For 18 point defects in crystals that contain oxygen I computed the maximum shift of a host atom, defect formation energy and outward shift of the neighbours with PET-OMat-S in UPET. The table gives the results.

| crystal | crystal structure | defect | max. shift of a host atom (Å) | defect formation energy (eV) | mean outward shift of neighbours (Å) |
|---|---|---|---|---|---|
| TaNbO5 | C2/m | Nb-on-Ta antisite, cell of 28 atoms | 0.04 | 1.19 | 0.01 |
| Na5Ag3O4 | I4/mmm | Na-on-Ag antisite (site 1 of 2), cell of 24 atoms | 0.07 | -1.28 | 0.05 |
| HfTi2N2O | I4mm | Ti-on-Hf antisite, cell of 30 atoms | 0.09 | -0.10 | -0.02 |
| Ba2ZrTiO6 | Fm-3m | Ti vacancy, cell of 39 atoms | 0.12 | 14.76 | 0.12 |
| Ta2O5 | C2/c | O vacancy (site 3 of 3), cell of 27 atoms | 0.12 | 2.22 | -0.02 |
| MgPtO2 | R-3m | Pt vacancy, cell of 27 atoms | 0.16 | 3.49 | 0.07 |
| Ga2CuAgO4 | P-6m2 | Ga vacancy, cell of 31 atoms | 0.16 | 7.08 | 0.14 |
| ZnAlInO4 | R3m | Zn vacancy, cell of 48 atoms | 0.18 | 5.54 | 0.16 |
| Mg2Zn3O5 | R3m | Zn vacancy (site 1 of 3), cell of 29 atoms | 0.26 | 5.40 | 0.24 |
| TiO2 | Pnnm | Ti vacancy, +1.5% biaxial strain in the (100) plane, cell of 47 atoms | 0.30 | 14.07 | 0.23 |
| Sr2TaInO6 | C2/m | Sr vacancy, cell of 29 atoms | 0.31 | 8.51 | 0.28 |
| MgBe3O4 | Cm | Be vacancy (site 3 of 3), cell of 31 atoms | 0.33 | 7.50 | 0.20 |
| SiO2 | Ima2 | O vacancy (site 3 of 3), cell of 35 atoms | 0.35 | 1.04 | -0.34 |
| Mg4SiSnO8 | F-43m | Sn-on-Mg antisite, cell of 28 atoms | 0.38 | 5.10 | 0.16 |
| YGaIn2O6 | R3 | In vacancy (site 1 of 2), cell of 39 atoms | 0.38 | 8.11 | 0.25 |
| SrTiO3 | cubic perovskite | Sr-on-Ti antisite, cell of 35 atoms | 0.47 | 8.69 | 0.23 |
| LaYGeO5 | Pc | Ge vacancy (site 1 of 2), cell of 31 atoms | 0.95 | 8.67 | 0.36 |
| RbNaH2O2 | Pm | H vacancy (site 2 of 2), cell of 47 atoms | 1.16 | 2.61 | 0.82 |

Broadly, the maximum shift of a host atom rises with the outward shift of the neighbours across the table, though not in every case. One exception is the Ga vacancy in Ga2CuAgO4: its outward shift of the neighbours is larger than that of the O vacancy in SiO2 (0.14 Å against -0.34 Å), yet its maximum shift of a host atom is smaller (0.16 Å against 0.35 Å). Of all entries, the H vacancy in RbNaH2O2 shows the largest outward shift of the neighbours, at 0.82 Å, while the smallest outward shift of the neighbours belongs to the O vacancy in SiO2, at -0.34 Å.